### Computed mean nearest-neighbour distance, band gap and surface energy, films with (11-20) faces

The table lists the mean nearest-neighbour distance, band gap and surface energy of 8 films with (11-20) faces, calculated with r2SCAN in the unnamed code.

```
crystal          crystal structure    film  mean nearest-neighbour distance (Å)  band gap (eV)  surface energy (J/m²)
MoB2(11-20)                 P6/mmm  10.6 Å                                1.942           0.00                    2.2
HfB2(11-20)                 P6/mmm  10.9 Å                                2.016           0.00                    3.8
V3Al2WC2(11-20)               P3m1   4.4 Å                                2.122           0.00                    2.8
TiTaNbC3(11-20)               P3m1   4.6 Å                                2.136           0.00                    3.7
ZrHfC2(11-20)                P-6m2   8.3 Å                                2.232           0.00                    3.5
GaAs(11-20)               wurtzite  12.0 Å                                2.429           1.46                    0.6
MgHgTe2(11-20)                 R3m   6.9 Å                                2.766           1.61                    0.3
K4ZnP2(11-20)                 R-3m  13.9 Å                                2.780           0.80                    0.3
```

Crystals with a larger band gap mostly have a larger mean nearest-neighbour distance. GaAs(11-20) and K4ZnP2(11-20) go against it. Although the band gap of GaAs(11-20) (1.46 eV) is larger than that of K4ZnP2(11-20) (0.80 eV), its mean nearest-neighbour distance (2.429 Å) is smaller than the 2.780 Å of K4ZnP2(11-20).